### Calculated volume per atom, density and formation energy of crystals of space group Cm

For 10 crystals of space group Cm, the volume per atom, density and formation energy were calculated in VASP with PBEsol. The results are tabulated here.

| crystal | volume per atom (Å³) | density (g/cm³) | formation energy (eV/atom) |
|---|---|---|---|
| Hf8C3N3 | 13.407 | 13.3 | -1.311 |
| HfNb5C3N3 | 10.965 | 9.1 | -1.043 |
| Ta3NbCN3 | 13.025 | 11.0 | -0.672 |
| Al3GaIn2P6 | 21.947 | 3.6 | -0.400 |
| TiTaNbAl9 | 15.609 | 5.0 | -0.390 |
| Ga5SbAs2P4 | 21.948 | 4.7 | -0.184 |
| Ge3PbTe4 | 28.115 | 6.9 | -0.141 |
| GaSn11 | 26.122 | 7.3 | -0.023 |
| HfSi3SnC3 | 13.748 | 6.3 | 0.166 |
| AlInBSb3 | 26.528 | 5.4 | 0.182 |

In most cases, the volume per atom is larger where the formation energy is higher. HfSi3SnC3 has a higher formation energy than Ga5SbAs2P4 (0.166 eV/atom against -0.184 eV/atom). Its volume per atom is nevertheless smaller: 13.748 Å³ against 21.948 Å³. Of the listed crystals, 4 contain carbon. Their mean volume per atom is 12.786 Å³, against 23.378 Å³ for the remainder. Range of the volume per atom: from 10.965 Å³ for HfNb5C3N3 to 28.115 Å³ for Ge3PbTe4.